Table of mean nearest-neighbour distance and formation energy for crystals of space group P2/c

This table gives the mean nearest-neighbour distance and formation energy for 9 crystals of space group P2/c. The values come from calculations with PET-OMAD-S, done in UPET. Unlike the other columns, the mean atomic mass comes from the formula alone.

| crystal | mean nearest-neighbour distance (Å) | formation energy (eV/atom) | mean atomic mass (u) |
|---|---|---|---|
| Sc3AlN4 | 2.16 | -1.846 | 27 |
| Mg2ZnSi2 | 2.54 | 0.055 | 34 |
| Sc3InN4 | 2.21 | -1.508 | 38 |
| Al3Ag | 2.82 | -0.008 | 47 |
| SiSn | 2.60 | 0.206 | 73 |
| GeSn | 2.73 | 0.100 | 96 |
| AuPdSn8 | 2.80 | -0.204 | 125 |
| AgAuSn8 | 2.85 | -0.059 | 125 |
| ZnPdPb8 | 2.89 | -0.026 | 183 |

The mean nearest-neighbour distance ranges from 2.16 Å for Sc3AlN4 to 2.89 Å for ZnPdPb8. The mean nearest-neighbour distance and the mean atomic mass tend to rise together. Where the mean nearest-neighbour distance is larger, the mean atomic mass is mostly higher too. Al3Ag and GeSn go against this tendency. The mean nearest-neighbour distance of Al3Ag is larger, 2.82 Å against 2.73 Å. Yet its mean atomic mass is lower, 47 u against 96 u. Al3Ag and AuPdSn8 are close in mean nearest-neighbour distance (2.82 Å, 2.80 Å). They differ clearly in mean atomic mass (47 u, 125 u).